Crystals that contain gallium: band gap, mean nearest-neighbour distance and density

Values of band gap, mean nearest-neighbour distance and density for 15 crystals that contain gallium are given below. They were calculated with GPAW 26.7.0 at the r2SCAN level. Mean atomic masses are given from the formula and are not calculation results.

```
crystal              band gap (eV)  mean nearest-neighbour distance (Å)  mean atomic mass (u)  density (g/cm³)
GaAlN2 (Cm)                   3.56                                 1.91                 31.18              4.7
ScGaCu2O4 (P-3m1)             1.31                                 1.90                 38.22              5.3
LiGa (Fd-3m)                  0.00                                 2.69                 38.33              4.3
TiTaGaO6 (P4_2nm)             2.29                                 1.97                 43.84              6.8
Al2GaAs2P (P3m1)              1.64                                 2.42                 50.75              3.8
Ga3TlS4 (I422)                0.67                                 2.50                 67.72              5.0
Mg2GaAgSe4 (Pmn2_1)           2.06                                 2.48                 67.76              4.4
AlGaInAs3 (Cm)                1.05                                 2.48                 72.72              4.9
Ga5InSbAs5 (P3m1)             0.00                                 2.49                 79.98              5.4
GaInAs2 (Fd-3m)               0.00                                 2.72                 83.60              6.6
GaAlSb2 (P-4m2)               0.77                                 2.66                 85.06              4.9
Ga2In2SbAs3 (Amm2)            0.00                                 2.55                 89.45              5.5
LiGa2AgTe4 (I-4)              1.49                                 2.67                 95.58              5.3
GaIn3 (Cmmm)                  0.00                                 3.13                103.55              7.2
Ga4NiIr3 (Im-3m)              0.00                                 2.60                114.28             14.0
```

- Where the band gap is larger, the mean nearest-neighbour distance is mostly smaller.
- LiGa2AgTe4 and Ga5InSbAs5 go against this tendency. LiGa2AgTe4 has the larger band gap of the two (1.49 eV against 0.00 eV). Yet its mean nearest-neighbour distance is larger: 2.67 Å against 2.49 Å.
- GaIn3 has the largest mean nearest-neighbour distance in the table, at 3.13 Å. ScGaCu2O4 has the smallest, at 1.90 Å.